Below are density, lattice parameter b and lattice parameter a for 14 crystals of space group Immm that contain tellurium. These are calculated values, obtained with PET-OMat-S in UPET.

| crystal | density (g/cm³) | b (Å) | a (Å) |
|---|---|---|---|
| Ga4Te3S3 | 5.52 | 5.661 | 3.99 |
| Mg2ZnTeSe2 | 4.97 | 5.545 | 4.00 |
| ZnCd2TeSe2 | 6.67 | 5.742 | 4.06 |
| Mg3Te2Se | 4.55 | 5.832 | 4.11 |
| PtGe2Te3 | 8.06 | 5.860 | 4.13 |
| ZnPb2TeSe2 | 7.62 | 6.080 | 4.24 |
| GaIn2Te2Se | 6.30 | 6.166 | 4.25 |
| Ge2SnTe3 | 6.17 | 6.150 | 4.32 |
| SnPb2TeS2 | 6.92 | 6.168 | 4.33 |
| Ge2PbTe3 | 6.78 | 6.232 | 4.36 |
| SnPb2TeSe2 | 7.31 | 6.286 | 4.44 |
| Pb3TeSe2 | 7.89 | 6.360 | 4.47 |
| HgPb2Te3 | 8.30 | 6.491 | 4.54 |
| Al2GaInTe3Se | 5.62 | 6.004 | 5.86 |

For HgPb2Te3 the lattice parameter b is 6.491 Å, the largest value here. For Mg2ZnTeSe2 it is 5.545 Å, the smallest value. The lattice parameter a and the lattice parameter b tend to increase together in this table. An exception: Al2GaInTe3Se has a larger lattice parameter a than SnPb2TeS2 (5.86 Å against 4.33 Å), yet its lattice parameter b of 6.004 Å is smaller than the 6.168 Å of SnPb2TeS2.